## Minimum direct gaps calculated for crystals of space group P3m1 that contain arsenic

For 8 crystals of space group P3m1 that contain arsenic, the minimum direct gaps were obtained from HSEsol calculations in VASP and are collected in the following table. Prior to these calculations, all structures were relaxed at the PBE level. The values of the mean atomic mass follow from the formula of each crystal and are not computed quantities.

```
crystal,minimum direct gap (eV),mean atomic mass (u)
GaIn2As2P,0.2,80
GaInAsP,0.4,73
AlIn2As3,0.7,80
Ga3AlAs4,1.1,67
AlIn2AsP2,1.2,66
AlGa2As3,1.3,65
Al2InAsP2,1.7,51
B2SbAs,1.7,55
```

When the crystals are grouped, the 4 that contain gallium show a mean minimum direct gap of 0.8 eV, while the remainder show 1.3 eV. On the whole, crystals with a larger minimum direct gap are found to have a lower mean atomic mass. Contrary to this tendency, AlIn2As3 has a larger minimum direct gap than GaInAsP (0.7 eV against 0.4 eV), while its mean atomic mass is higher (80 u against 73 u).